Below are density of states near the Fermi level and substitution energy of 9 platinum-doped crystals. All values were calculated with PBE in VASP 6.6.1.

| crystal | crystal structure | defect | DOS within 0.4 eV of the Fermi level (states/eV per atom) | substitution energy (eV) |
|---|---|---|---|---|
| NiRuSi4 | P4/mmm | Pt-doped, cell of 24 atoms | 0.283 | -0.58 |
| Ag | P6_3/mmc | Pt-doped, cell of 36 atoms | 0.296 | 0.07 |
| MgCu2 | cubic Laves | Pt-doped, cell of 24 atoms | 0.371 | -1.20 |
| LiPd2Sn | Heusler | Pt-doped, cell of 32 atoms | 0.410 | 0.02 |
| FeNiB | Amm2 | Pt-doped, cell of 24 atoms | 0.819 | 0.47 |
| Ru | hcp | Pt-doped, cell of 36 atoms | 0.829 | -0.03 |
| Fe2Ni | I4/mmm | Pt-doped, −2% biaxial strain in the (001) plane, cell of 27 atoms | 0.856 | -0.27 |
| FeAuPd6 | P4/mmm | Pt-doped, cell of 32 atoms | 1.001 | 0.17 |
| Fe3Co2Ni | P-3m1 | Pt-doped, cell of 36 atoms | 1.020 | -0.21 |

Density of states near the Fermi level spans from 0.283 states/eV per atom for Pt-doped NiRuSi4 to 1.020 states/eV per atom for Pt-doped Fe3Co2Ni. No clear relation between density of states near the Fermi level and substitution energy shows in this table. Crystals that contain iron (4 of them) average 0.924 states/eV per atom in density of states near the Fermi level. The others average 0.438 states/eV per atom. All defects are neutral, with energies referred to atoms exchanged with the pure elements.